Crystals of space group P3m1 compared by formation energy and density of states near the Fermi level

This table gives formation energy and density of states near the Fermi level for 11 crystals of space group P3m1. None of these values are measured. They come from PBE calculations carried out in CP2K. No calculation was needed for the mean atomic mass, since it follows from the formula.

```
crystal      mean atomic mass (u)  formation energy (eV/atom)  DOS within 0.2 eV of the Fermi level (states/eV per atom)
TaSnPbC                     129.7                       0.759                                                       0.63
HfTa3C2O2                    97.2                      -1.063                                                       0.39
CoPt2Mo3Si3                  91.2                      -0.155                                                       0.42
TiAlIr                       89.0                      -0.410                                                       1.05
Al4Bi2SbP                    84.8                      -0.099                                                       0.05
HfTaMoC3                     81.9                      -0.599                                                       0.40
Si3Ge4Pb                     72.7                       0.160                                                       0.15
TaBC2                        53.9                       0.524                                                       0.45
HfV2CN2                      53.4                      -1.018                                                       0.63
Si4SnPbC4                    48.6                       0.321                                                       0.18
TiSi4SnC4                    32.7                       0.255                                                       0.33
```

The formation energy ranges from -1.063 eV/atom for HfTa3C2O2 to 0.759 eV/atom for TaSnPbC. Sorting the table by mean atomic mass does not bring the formation energy into any recognizable order.

Compare TaBC2 and HfV2CN2. Their mean atomic masses are almost equal, 53.9 u and 53.4 u, while the formation energy is 0.524 eV/atom for TaBC2 and -1.018 eV/atom for HfV2CN2. The 3 crystals that contain hafnium have a mean formation energy of -0.893 eV/atom, compared with 0.169 eV/atom for the others.